**Calculated substitution energy and distance to the site's neighbours of zinc-doped crystals**

Calculated values of substitution energy and distance to the site's neighbours are given below for 9 zinc-doped crystals. All were obtained with PBEsol using GPAW.

```
crystal     crystal structure                      defect  substitution energy (eV)  mean distance to neighbours (Å)
CdSe              zinc blende  Zn-doped, cell of 32 atoms                    -0.143                           2.4623
Ti2CoAuGe2             Pmn2_1  Zn-doped, cell of 24 atoms                     0.014                           2.7357
GaCuSe2                 I-42d  Zn-doped, cell of 32 atoms                     0.226                           2.4314
GaInSb2                   R3m  Zn-doped, cell of 28 atoms                     0.355                           2.6315
NaAlSi                 P4/nmm  Zn-doped, cell of 24 atoms                     0.798                           2.5600
Al6As5P                    Pm  Zn-doped, cell of 24 atoms                     1.278                           2.4135
Al2InP3                  P3m1  Zn-doped, cell of 24 atoms                     1.301                           2.3638
AlGaAg2Se4                I-4  Zn-doped, cell of 32 atoms                     1.331                           2.4249
KGaF4                   I-4m2  Zn-doped, cell of 30 atoms                     3.764                           1.8251
```

Of all entries, the substitution energy is highest for Zn-doped KGaF4 (3.764 eV) and lowest for Zn-doped CdSe (-0.143 eV). The substitution energy is mostly lower where the distance to the site's neighbours is larger. An exception is formed by Zn-doped GaInSb2 and Zn-doped CdSe: the distance to the site's neighbours of Zn-doped GaInSb2 (2.6315 Å) is larger than that of Zn-doped CdSe (2.4623 Å), yet its substitution energy (0.355 eV) is higher than that of Zn-doped CdSe (-0.143 eV). For the defect energies, neutral defects and exchange of atoms with the pure elements are assumed.